Calculated defect formation energy, maximum shift of a host atom and outward shift of the neighbours for point defects in crystals that contain arsenic

Calculated quantities: defect formation energy, maximum shift of a host atom and outward shift of the neighbours. Set: 9 point defects in crystals that contain arsenic. Method: MACE-MPA-0+D3(BJ). Program: MACE.

```
crystal,crystal structure,defect,defect formation energy (eV),max. shift of a host atom (Å),mean outward shift of neighbours (Å)
Al7Sb2As2P3,R3m,"Sb vacancy (site 1 of 2), cell of 55 atoms",1.9,0.6,-0.55
In3SbAs2,P3m1,"As vacancy (site 1 of 2), cell of 23 atoms",1.4,1.3,-0.47
Al2InAs3,P3m1,"In vacancy, cell of 23 atoms",2.3,0.5,-0.43
GaIn4As5,R3m,"In vacancy (site 3 of 4), cell of 29 atoms",2.2,0.4,-0.38
Al3Ga4As7,C2,"Ga vacancy (site 1 of 2), cell of 27 atoms",2.9,0.3,-0.29
AlAs,zinc blende,"Al vacancy, cell of 31 atoms",3.5,0.3,-0.28
InAs,zinc blende,"As-on-In antisite, cell of 32 atoms",1.1,0.0,-0.04
Li3As,P6/mmm,"As vacancy, cell of 31 atoms",3.5,0.1,0.02
GaAs,zinc blende,"As-on-Ga antisite, cell of 32 atoms",2.3,0.1,0.06
```

- On the whole, outward shift of the neighbours decreases as maximum shift of a host atom increases. Entries with a larger maximum shift of a host atom mostly show a smaller outward shift of the neighbours.
- The tendency does not hold for the As-on-Ga antisite in GaAs compared with the As-on-In antisite in InAs. Although the maximum shift of a host atom of the As-on-Ga antisite in GaAs is larger (0.1 Å against 0.0 Å), its outward shift of the neighbours, 0.06 Å, is larger than the -0.04 Å of the As-on-In antisite in InAs.
- Of all entries, the As vacancy in In3SbAs2 has the largest maximum shift of a host atom, 1.3 Å, and the As-on-In antisite in InAs the smallest, 0.0 Å.

The defects are neutral. Their energies refer to atoms exchanged with the pure elements.